## Overview of density and volume per atom in crystals of space group P-3m1 that contain phosphorus

Calculated with SevenNet-l3i5 in SevenNet, the density and volume per atom of 10 crystals of space group P-3m1 that contain phosphorus are collected in the table below. The column for mean atomic mass is derived from the formula alone.

| crystal | density (g/cm³) | volume per atom (Å³) | mean atomic mass (u) |
|---|---|---|---|
| HfTiSbP | 8.085 | 19.5 | 94.8 |
| HfCu2P2 | 7.938 | 15.4 | 73.5 |
| Nb4BPO2 | 7.476 | 12.4 | 55.7 |
| Cu3P | 7.218 | 12.7 | 55.4 |
| FeMoP2 | 6.530 | 13.6 | 53.4 |
| Cu3Bi2PS6 | 6.282 | 18.3 | 69.3 |
| EuMn2P2 | 6.272 | 17.1 | 64.8 |
| MnNiP2 | 5.816 | 12.5 | 43.9 |
| SrCd2P2 | 5.096 | 24.4 | 74.9 |
| CaCd2P2 | 4.744 | 22.9 | 65.4 |

- The table shows a tendency for a higher mean atomic mass to go along with a larger volume per atom.
- Not every pair follows this. For HfCu2P2, the mean atomic mass is higher than for CaCd2P2 (73.5 u against 65.4 u), but the volume per atom is smaller (15.4 Å³ against 22.9 Å³).
- A further exception is Nb4BPO2: its mean atomic mass of 55.7 u is higher than the 53.4 u of FeMoP2, yet its volume per atom, 12.4 Å³, is smaller than that of FeMoP2 (13.6 Å³).
- For HfCu2P2, mean atomic mass is 73.5 u and volume per atom is 15.4 Å³. For SrCd2P2, mean atomic mass is nearly the same at 74.9 u, while volume per atom is clearly different at 24.4 Å³.
- Volume per atom ranges from 12.4 Å³ for Nb4BPO2 to 24.4 Å³ for SrCd2P2.

Some of these crystals exist only on paper, and calculations like these cannot show whether all of them can be made.